Calculations with LDA in FLEUR gave the minimum direct gap, effective electron mass and effective hole mass of 9 crystals of space group P-3m1, which are collected in the table. Before these calculations, the structures were relaxed with r2SCAN, which is not the method used here.

| crystal | minimum direct gap (eV) | electron mass (mₑ) | hole mass (mₑ) |
|---|---|---|---|
| SrAg2Te2 | 0.629 | 0.1 | 0.169 |
| LaLuSc2O6 | 3.000 | 0.9 | 1.876 |
| Mg4ZnHgO6 | 1.190 | 0.4 | 1.144 |
| Mg3P2 | 1.712 | 0.3 | 0.301 |
| Mg4ZnCdO6 | 2.235 | 0.4 | 1.232 |
| La2YAl3O9 | 3.413 | 0.5 | 0.846 |
| SrAg2S2 | 0.591 | 0.1 | 0.291 |
| Mg4ZnSnO6 | 1.101 | 0.8 | 1.567 |
| Sc2InN3 | 1.377 | 0.5 | 0.402 |

Of the crystals listed, 5 contain oxygen. Their mean effective electron mass is 0.6 mₑ, while that of the others is 0.2 mₑ. A larger effective hole mass mostly goes together with a larger effective electron mass in this table. Mg4ZnHgO6 and Sc2InN3 do not follow the tendency. The effective hole mass is 1.144 mₑ for Mg4ZnHgO6 and 0.402 mₑ for Sc2InN3, so larger for Mg4ZnHgO6, while the effective electron mass of Mg4ZnHgO6 (0.4 mₑ) is smaller than that of Sc2InN3 (0.5 mₑ).